For 8 crystals of four elements, the volume per atom and density were calculated with PET-MAD-S 1.6 using UPET 0.3.1, and the results are collected in the following table. The mean atomic mass follows from the chemical formula alone and is not a result of the calculations.

\begin{tabular}{lrrrr}
\hline
crystal & structure & volume per atom (Å³) & mean atomic mass (u) & density (g/cm³) \\
\hline
KNaPbP2 & P-4m2 & 32.22 & 66 & 3.41 \\
MgZn2CdTe4 & Pmm2 & 31.33 & 97 & 5.15 \\
Cd5Te2SeS2 & R3m & 29.78 & 96 & 5.36 \\
Cu2ZnSnS4 & I-4 & 19.88 & 55 & 4.59 \\
HfTaAlC & P-3m1 & 15.28 & 100 & 10.83 \\
Ta4PtSnC4 & P3m1 & 15.81 & 109 & 11.40 \\
Cs2CdHgBr6 & P-3m1 & 35.53 & 106 & 4.95 \\
AlGaIn4As6 & C222 & 26.46 & 84 & 5.26 \\
\hline
\end{tabular}

With 11.40 g/cm³, Ta4PtSnC4 shows the highest density of the set, whereas KNaPbP2, at 3.41 g/cm³, shows the lowest density. In most cases, a crystal with a higher density also has a higher mean atomic mass. Compared with Cs2CdHgBr6, Cd5Te2SeS2 has the higher density (5.36 g/cm³ against 4.95 g/cm³). Even so, its mean atomic mass is lower: 96 u against 106 u. The lower density of Cs2CdHgBr6 compared with Cd5Te2SeS2, in spite of its heavier atoms, comes from the larger space each atom takes up. With a volume per atom of 35.53 Å³ against 29.78 Å³, the volume term outweighs the mass term.